### Calculation of density, volume per atom and band gap for crystals of space group I4/mmm that contain fluorine

For 8 crystals of space group I4/mmm that contain fluorine, the density, volume per atom and band gap were calculated with PBEsol using GPAW, and the values are given below.

| crystal | density (g/cm³) | volume per atom (Å³) | band gap (eV) |
|---|---|---|---|
| Cs2PdF4 | 5.367 | 19.813 | 0.0 |
| Cs2CaF4 | 4.311 | 21.015 | 6.2 |
| Ag5Cl4F | 5.688 | 20.440 | 0.2 |
| Cs2HgF4 | 5.819 | 22.113 | 2.1 |
| K2CoF4 | 3.360 | 15.049 | 0.0 |
| K2CdCl2F2 | 2.799 | 25.384 | 3.5 |
| CsBrF | 4.280 | 29.976 | 2.6 |
| K2AgF4 | 3.569 | 17.417 | 0.0 |

A tendency is seen for the volume per atom to rise with the band gap: a larger band gap mostly goes with a larger volume per atom. An exception is found in Cs2CaF4 and CsBrF: the band gap of Cs2CaF4 is larger (6.2 eV against 2.6 eV), yet its volume per atom is smaller (21.015 Å³ against 29.976 Å³).